**Crystals that contain phosphorus: calculated mean nearest-neighbour distance and Debye temperature**

For this exercise we take 13 crystals that contain phosphorus and tabulate their mean nearest-neighbour distance and Debye temperature, values that were calculated with PBE+D3 using SIESTA. Note that the column for the mean atomic mass comes from the formula alone and not from the calculations.

| crystal | structure | mean nearest-neighbour distance (Å) | elastic Debye temperature (K) | mean atomic mass (u) |
|---|---|---|---|---|
| K4ZnAsP | R3m | 2.86 | 189.04 | 46.81 |
| InP | zinc blende | 2.57 | 287.24 | 72.90 |
| AlGaSbP | P3m1 | 2.47 | 335.07 | 62.36 |
| Ga3SbP2 | I-4m2 | 2.45 | 337.68 | 65.48 |
| GaInP2 | P-4m2 | 2.45 | 343.68 | 61.62 |
| Ga4As3P | P-43m | 2.44 | 353.20 | 66.83 |
| Ga2AsP | P-4m2 | 2.42 | 365.07 | 61.34 |
| Al3As2P | Imm2 | 2.41 | 426.73 | 43.63 |
| Ga4AsP3 | P-43m | 2.40 | 402.22 | 55.84 |
| GaP | zinc blende | 2.38 | 423.88 | 50.35 |
| Li4PH | I4_1/a | 1.93 | 498.50 | 9.96 |
| B2PN | Cm | 1.62 | 964.10 | 16.65 |
| B2PN | Amm2 | 1.57 | 826.73 | 16.65 |

If we order the crystals by mean nearest-neighbour distance, the Debye temperature mostly decreases along the list, so a larger mean nearest-neighbour distance tends to come with a lower Debye temperature. A case that runs against it is Al3As2P, whose mean nearest-neighbour distance of 2.41 Å exceeds the 2.40 Å of Ga4AsP3, while its Debye temperature of 426.73 K is higher than the value for Ga4AsP3, 402.22 K. Of all the crystals in the table, B2PN (Cm) has the highest Debye temperature, 964.10 K, and K4ZnAsP the lowest, 189.04 K.